## The change in volume per atom and distance to the site's neighbours of point defects in crystals that contain indium from calculations

In this section we compare 9 point defects in crystals that contain indium. With SevenNet-0 in SevenNet 0.13.0, we calculate their change in volume per atom and distance to the site's neighbours, which the table lists.

\begin{tabular}{lrrrr}
\hline
crystal & crystal structure & defect & change in volume (\%) & mean distance to neighbours (Å) \\
\hline
AlInP2 & R3m & 12.5\% Te & 4.501 & 2.691 \\
In2S3 & R-3c & Te-doped, cell of 40 atoms & 0.662 & 2.707 \\
Ga3InCd2O8 & R-3m & Cl-doped, cell of 28 atoms & 4.278 & 2.556 \\
Al2Ga2InAs5 & R3m & Si-doped, cell of 30 atoms & -0.304 & 2.454 \\
InAs & wurtzite & Zn-doped, cell of 48 atoms & -1.103 & 2.531 \\
Al3In5AsP7 & Cm & 20\% Pb & 2.900 & 2.715 \\
InTlP2S7 & C2 & 25\% Ge & 2.391 & 2.243 \\
ScInN2 & R-3m & Ga-doped, cell of 32 atoms & -1.519 & 2.257 \\
AlGa2InO6 & R3 & Ge-doped, cell of 40 atoms & -1.546 & 1.996 \\
\hline
\end{tabular}

The change in volume per atom ranges from −1.546 % for Ge-doped AlGa2InO6 up to 4.501 % for AlInP2 with 12.5% Te. The change in volume per atom and the distance to the site's neighbours mostly rise together: a larger change in volume per atom usually comes with a larger distance to the site's neighbours. InTlP2S7 with 25% Ge does not follow this trend. Its change in volume per atom is larger than that of Zn-doped InAs (2.391 % against −1.103 %), but its distance to the site's neighbours is smaller (2.243 Å against 2.531 Å). Averaged over the 3 crystals that contain phosphorus, the change in volume per atom is 3.264 %. For the remaining crystals, the mean is 0.078 %.